### Crystals of four elements: computed maximum zone-centre phonon frequency without LO shift and mean nearest-neighbour distance

This entry collects maximum zone-centre phonon frequency without LO shift and mean nearest-neighbour distance of 9 crystals of four elements, each obtained with SevenNet-0 in SevenNet.

| crystal | structure | max. phonon at Γ, no LO shift (cm⁻¹) | mean nearest-neighbour distance (Å) |
|---|---|---|---|
| SrCaPd4As4 | C2/m | 185 | 2.67 |
| TaWMoP3 | R3 | 323 | 2.47 |
| TiNi2MoSi2 | Pmc2_1 | 372 | 2.38 |
| YNbInC | P6_3mc | 454 | 2.49 |
| AlGaCu2O4 | P2/m | 683 | 1.90 |
| Ba2SrSn3O9 | P4/mmm | 691 | 2.25 |
| KZr2TiO6 | Amm2 | 712 | 2.11 |
| Li2TaNbO6 | C2 | 732 | 2.01 |
| CuWPb2O6 | Fm-3m | 793 | 2.12 |

Crystals with a larger mean nearest-neighbour distance mostly have a lower maximum zone-centre phonon frequency without LO shift, though not without exception. Compare CuWPb2O6 with AlGaCu2O4: the mean nearest-neighbour distance is 2.12 Å against 1.90 Å, while the maximum zone-centre phonon frequency without LO shift is 793 cm⁻¹ against 683 cm⁻¹, so the maximum zone-centre phonon frequency without LO shift of CuWPb2O6 is higher despite its larger mean nearest-neighbour distance. CuWPb2O6 has the highest maximum zone-centre phonon frequency without LO shift in the table (793 cm⁻¹), and SrCaPd4As4 has the lowest maximum zone-centre phonon frequency without LO shift (185 cm⁻¹). The mean maximum zone-centre phonon frequency without LO shift is 722 cm⁻¹ for the 5 crystals that contain oxygen and 334 cm⁻¹ for all others.